Unnamed-code calculations with PBE+D4 give the formation energies listed here for 9 crystals of two elements. Mean atomic mass is fixed by the formula, so it is not a result of these calculations.

| crystal | structure | mean atomic mass (u) | formation energy (eV/atom) |
|---|---|---|---|
| GaSb | rock salt | 95.74 | 0.022 |
| InSb | Cmcm | 118.29 | -0.018 |
| AlH3 | R-3c | 7.50 | -0.019 |
| PbTe | zinc blende | 167.40 | -0.078 |
| Mo3Ge | Pm-3n | 90.12 | -0.195 |
| BeS | rock salt | 20.54 | -0.644 |
| TaC | rock salt | 96.48 | -0.653 |
| Sr2Sb | I4/mmm | 99.00 | -0.808 |
| SbO2 | C2/c | 51.25 | -1.425 |

The mean atomic mass does not follow the formation energy in any clear way here. The formation energy barely separates BeS from TaC (-0.644 eV/atom, -0.653 eV/atom). The mean atomic mass does: 20.54 u for BeS, 96.48 u for TaC.